**Calculated distance to the site's neighbours and substitution energy of zinc-doped crystals that contain oxygen**

We ran MACE-MPA-0+D3(BJ) calculations in MACE 0.3.16 for 16 zinc-doped crystals that contain oxygen and report their distance to the site's neighbours and substitution energy in the following table.

| crystal | crystal structure | defect | mean distance to neighbours (Å) | substitution energy (eV) |
|---|---|---|---|---|
| ZrO2 | P2_1/c | Zn-doped, cell of 24 atoms | 2.24 | 9.7 |
| AlPO4 | C222_1 | Zn-doped, cell of 24 atoms | 1.94 | 5.9 |
| Sr2NbAlO6 | Fm-3m | Zn-doped, cell of 40 atoms | 2.04 | 5.4 |
| Al2O3 | R-3c | Zn-doped, cell of 40 atoms | 2.06 | 5.2 |
| AlAgO2 | Pna2_1 | Zn-doped, cell of 32 atoms | 1.95 | 5.2 |
| TaAlO4 | I4_1md | Zn-doped, cell of 36 atoms | 2.08 | 5.2 |
| Al2GaInO6 | R3 | Zn-doped, cell of 40 atoms | 2.10 | 5.0 |
| AlGaO3 | R3 | Zn-doped, cell of 40 atoms | 2.17 | 4.9 |
| AlIn3O6 | R3 | Zn-doped, cell of 40 atoms | 2.12 | 4.7 |
| AlInCu2O4 | C2/m | Zn-doped, cell of 32 atoms | 2.16 | 3.8 |
| Mg4GeSnO8 | P3m1 | Zn-doped, cell of 28 atoms | 2.23 | 3.1 |
| Sc2GaInO6 | R3 | Zn-doped, cell of 40 atoms | 2.13 | 2.3 |
| YGaO3 | Pnma | Zn-doped, cell of 40 atoms | 2.08 | 2.3 |
| Li5NbO5 | C2/m | Zn-doped, cell of 33 atoms | 2.11 | 2.2 |
| GaIn3O6 | R3 | Zn-doped, cell of 40 atoms | 2.14 | 2.0 |
| AlGaIn2O6 | Cm | Zn-doped, cell of 30 atoms | 1.95 | 0.7 |

Sorting by the distance to the site's neighbours does not put the substitution energy in any recognisable order here. Zn-doped ZrO2 has the largest distance to the site's neighbours in the table, 2.24 Å, and Zn-doped AlPO4 the smallest, 1.94 Å. For the 10 entries that contain aluminium, the distance to the site's neighbours averages 2.06 Å. The remaining entries average 2.16 Å. With 2.24 Å and 2.23 Å, Zn-doped ZrO2 and Zn-doped Mg4GeSnO8 are nearly equal in distance to the site's neighbours, yet the substitution energy is 9.7 eV for Zn-doped ZrO2 and 3.1 eV for Zn-doped Mg4GeSnO8.

The defect energies are given for neutral defects, with atoms exchanged with the pure elements.